Calculated formation energy and band gap for crystals of space group R3m

The table lists the formation energy and band gap of 12 crystals of space group R3m, as calculated with PBE in Quantum ESPRESSO. The mean atomic mass is not a calculated result but follows from the formula.

```
crystal,formation energy (eV/atom),band gap (eV),mean atomic mass (u)
KYTeS,-1.64,1.31,71.9
BaMgTeSe,-1.38,1.70,92.1
LaSc2In2N5,-0.82,0.95,52.8
Mg3Cd4Te6Se,-0.65,0.70,97.7
VCu3SeS3,-0.59,0.94,52.1
HfGe2N4,-0.35,0.83,54.3
Sn4PbTe4S,-0.33,0.24,122.5
Al2Ga3Sb3As2,-0.25,0.00,77.8
CrWCN,-0.09,0.00,65.5
SiGe9,0.01,0.00,68.2
Ga3InSb3N,0.08,0.00,87.9
Ge2SnC2,0.85,0.00,57.6
```

- Averaged over the 3 crystals that contain selenium, the band gap is 1.11 eV. Over the other crystals it is 0.37 eV.
- A tendency is seen for the band gap to be smaller in crystals whose formation energy is higher.
- BaMgTeSe does not follow this tendency. Compared with KYTeS, it has the higher formation energy (-1.38 eV/atom against -1.64 eV/atom), but the larger band gap (1.70 eV against 1.31 eV).